## Change in volume per atom, distance to the site's neighbours and maximum gap near the Fermi level of lead-doped crystals

The table below lists the change in volume per atom, distance to the site's neighbours and maximum gap near the Fermi level of 11 lead-doped crystals, all calculated with r2SCAN in VASP 6.6.1.

| crystal | crystal structure | defect | change in volume (%) | mean distance to neighbours (Å) | max. gap near the Fermi level (eV) |
|---|---|---|---|---|---|
| Na2LiAlH6 | Fm-3m | Pb-doped, cell of 40 atoms | 14.4 | 2.136 | 1.828 |
| ZrPtSn | half-Heusler | Pb-doped, cell of 48 atoms | 0.3 | 2.815 | 1.115 |
| Al3InSbP3 | Pmm2 | Pb-doped, cell of 32 atoms | 1.3 | 2.704 | 0.402 |
| NbCu3S4 | P-43m | Pb-doped, cell of 32 atoms | 3.8 | 2.959 | 0.820 |
| Al2GaN3 | Pmmm | Pb-doped, cell of 48 atoms | 4.2 | 2.272 | 1.840 |
| GaAgO2 | R-3m | Pb-doped, cell of 28 atoms | 2.3 | 2.325 | 1.520 |
| GaCd2AgTe4 | I-42m | Pb-doped, cell of 32 atoms | 2.5 | 2.989 | 0.300 |
| Sr2HfSnO6 | I4/m | Pb-doped, cell of 40 atoms | 1.3 | 2.132 | 3.470 |
| AlBN2 | P-4m2 | Pb-doped, cell of 32 atoms | 4.9 | 2.149 | 2.365 |
| CdCu2SnS4 | I-42m | Pb-doped, cell of 32 atoms | 1.1 | 2.577 | 0.517 |
| InAlSb2 | R3m | Pb-doped, cell of 28 atoms | 2.6 | 2.997 | 0.235 |

The largest maximum gap near the Fermi level belongs to Pb-doped Sr2HfSnO6 (3.470 eV). The smallest maximum gap near the Fermi level belongs to Pb-doped InAlSb2 (0.235 eV). The maximum gap near the Fermi level and the distance to the site's neighbours mostly move in opposite directions here. Not every pair fits. Pb-doped ZrPtSn has a maximum gap near the Fermi level of 1.115 eV and Pb-doped CdCu2SnS4 one of 0.517 eV, so the maximum gap near the Fermi level of Pb-doped ZrPtSn is larger, but the distance to the site's neighbours of Pb-doped ZrPtSn is larger: 2.815 Å, compared with 2.577 Å for Pb-doped CdCu2SnS4. The tendency does not hold for Pb-doped NbCu3S4 and Pb-doped Al3InSbP3 either. The maximum gap near the Fermi level is larger for Pb-doped NbCu3S4 (0.820 eV) than for Pb-doped Al3InSbP3 (0.402 eV), but the distance to the site's neighbours of Pb-doped NbCu3S4 is larger, 2.959 Å as opposed to 2.704 Å.